## Crystals that contain lanthanum and their density of states near the Fermi level, volume per atom and density

The table lists the density of states near the Fermi level, volume per atom and density of 6 crystals that contain lanthanum, calculated with revPBE+D3(BJ) in CP2K 2026.2.

| crystal | structure | DOS within 0.2 eV of the Fermi level (states/eV per atom) | volume per atom (Å³) | density (g/cm³) |
|---|---|---|---|---|
| La2MgBiO6 | R-3 | 0.44 | 14.43 | 6.986 |
| LaH2 | fluorite | 0.29 | 14.49 | 5.383 |
| LaCu2 | P6/mmm | 0.61 | 19.66 | 7.490 |
| LaGa2 | P6/mmm | 0.49 | 23.10 | 6.671 |
| LaHg2 | P6/mmm | 0.67 | 25.34 | 11.796 |
| LaTe | rock salt | 0.58 | 32.54 | 6.800 |

In most cases, the crystals with the higher density also have the higher density of states near the Fermi level. A departure from this pattern appears for La2MgBiO6 and LaGa2. The density is higher for La2MgBiO6 (6.986 g/cm³) than for LaGa2 (6.671 g/cm³), yet the density of states near the Fermi level is lower for La2MgBiO6 (0.44 states/eV per atom) than for LaGa2 (0.49 states/eV per atom).